For a first look at crystals of four elements, the table shows the densities of states near the Fermi level of 15 of them, as calculated with revPBE in Quantum ESPRESSO. Before these calculations, the crystal structures had been relaxed with a different method, PBE. The mean atomic mass only depends on which atoms are in the formula, so it is not part of the calculated results.

| crystal | DOS within 0.2 eV of the Fermi level (states/eV per atom) | mean atomic mass (u) |
|---|---|---|
| ZnCdSnO3 (Imm2) | 0.12 | 57.42 |
| TaPb2BiO6 (P4/mmm) | 0.15 | 90.03 |
| Cs2AuPtF6 (Fm-3m) | 0.18 | 77.19 |
| Ba2TiNbO6 (P4/mmm) | 0.22 | 51.14 |
| NbFePb2O6 (P4/mmm) | 0.24 | 65.91 |
| Ni2PdPtSi4 (Pm) | 0.28 | 66.40 |
| La2FeBiO6 (P-6m2) | 0.28 | 63.86 |
| ZrHfTi3N5 (Imm2) | 0.39 | 48.34 |
| BaSrRu2O6 (Imm2) | 0.39 | 52.31 |
| NbVWO6 (Cm) | 0.47 | 47.08 |
| Sr2HfRuO6 (P4/mmm) | 0.49 | 55.08 |
| Co2PdPtSi2 (P-4m2) | 0.51 | 79.26 |
| BaAl2PbO6 (P4/mmm) | 0.63 | 49.45 |
| V4CoNiPt2 (Pm) | 0.91 | 88.94 |
| Hf4W2BN (P-3m1) | 1.03 | 138.31 |

Of all the crystals in the table, Hf4W2BN has the highest density of states near the Fermi level, 1.03 states/eV per atom, and ZnCdSnO3 has the lowest, 0.12 states/eV per atom. The mean atomic mass does not follow the density of states near the Fermi level in any clear way for these crystals. The 3 crystals that contain hafnium have a mean density of states near the Fermi level of 0.64 states/eV per atom. For the others, the mean is 0.36 states/eV per atom.